We consider 14 crystals of three elements. Their densities of states near the Fermi level were computed in ABINIT 10.8.3 at the WC level and are listed below. A prior relaxation with PBEsol provided the crystal structures. Unlike the other columns, the mean atomic mass requires no calculation. The formula determines it.

| crystal | mean atomic mass (u) | DOS within 0.2 eV of the Fermi level (states/eV per atom) |
|---|---|---|
| NbVO4 (P-4m2) | 34.64 | 0.278 |
| NbTeO (Pmn2_1) | 78.83 | 0.625 |
| TiAl2Rh (P-6m2) | 51.19 | 0.813 |
| TiAl2Ag (P-6m2) | 52.43 | 0.462 |
| TiAl2Cu (P-6m2) | 41.34 | 0.448 |
| TaAlCo2 (P4/mmm) | 81.45 | 0.721 |
| LiCd2Pt (Heusler) | 106.71 | 0.316 |
| LiIn2Pt (Heusler) | 107.92 | 0.250 |
| Ga2PN (P3m1) | 46.11 | 0.083 |
| LiGa2Pt (Heusler) | 85.37 | 0.224 |
| Ti2SeS (Pmc2_1) | 51.69 | 0.531 |
| NbAlCo2 (P4/mmm) | 59.44 | 0.735 |
| TaVSe5 (I4mm) | 89.54 | 0.663 |
| Cs2IrCl6 (Fm-3m) | 74.53 | 0.743 |

For these crystals, the density of states near the Fermi level and the mean atomic mass appear to be unrelated. Of all entries, TiAl2Rh has the highest density of states near the Fermi level (0.813 states/eV per atom). At the other end stands Ga2PN, with 0.083 states/eV per atom.